### Summary of band gap and mean nearest-neighbour distance in crystals of space group P3_121

Using SIESTA 5.4.2 with PBE, we computed the band gap and mean nearest-neighbour distance of 6 crystals of space group P3_121. The table summarizes the results. The mean atomic mass is not a calculated result but follows from the formula.

| crystal | band gap (eV) | mean atomic mass (u) | mean nearest-neighbour distance (Å) |
|---|---|---|---|
| HgSe | 0.000 | 139.8 | 2.82 |
| Te | 0.167 | 127.6 | 2.95 |
| Ga2O3 | 1.491 | 37.5 | 1.84 |
| Al2O3 | 3.450 | 20.4 | 1.75 |
| SiO2 | 5.680 | 20.0 | 1.64 |
| B2O3 | 6.317 | 13.9 | 1.38 |

Broadly, a larger mean nearest-neighbour distance goes with a smaller band gap in this set. Te runs against this trend: its mean nearest-neighbour distance is larger than that of HgSe (2.95 Å against 2.82 Å), yet its band gap, at 0.167 eV, is larger than the 0.000 eV of HgSe.

The series B2O3 1.38 Å, Al2O3 1.75 Å, Ga2O3 1.84 Å shows the mean nearest-neighbour distance going up at each step down the group. The largest mean nearest-neighbour distance in the table belongs to Te (2.95 Å), the smallest to B2O3 (1.38 Å).